Below are the formation energy, density and mean nearest-neighbour distance of 11 crystals of space group Fd-3m. They were calculated with PBE. The program was VASP 6.6.1. Measured volumes are usually slightly smaller than those from PBE. So the calculated densities are slightly too low.

| crystal | formation energy (eV/atom) | density (g/cm³) | mean nearest-neighbour distance (Å) |
|---|---|---|---|
| Ni3O4 | -0.8090 | 5.9 | 1.921 |
| CsCr2O6 | -1.6448 | 4.6 | 1.978 |
| Cd2Sb2O7 | -1.3485 | 6.8 | 2.072 |
| NaTe2O6 | -1.0657 | 4.3 | 2.126 |
| KTe2O6 | -1.1692 | 4.5 | 2.131 |
| RbTe2O6 | -1.1847 | 5.0 | 2.134 |
| CsTe2O6 | -1.1960 | 5.5 | 2.140 |
| CoRh | 0.0679 | 10.5 | 2.626 |
| CsW2Se6 | -0.2385 | 5.5 | 2.685 |
| SnSe2 | -0.3299 | 5.4 | 2.752 |
| LiPb | -0.1564 | 6.9 | 3.222 |

As a rule, a higher formation energy goes with a larger mean nearest-neighbour distance in this table. Ni3O4 and CsTe2O6 go against this tendency. The formation energy of Ni3O4 is higher, at -0.8090 eV/atom against -1.1960 eV/atom. Yet its mean nearest-neighbour distance is smaller, at 1.921 Å against 2.140 Å. Going down the group in NaTe2O6 2.126 Å, KTe2O6 2.131 Å, RbTe2O6 2.134 Å, CsTe2O6 2.140 Å, the mean nearest-neighbour distance increases step by step.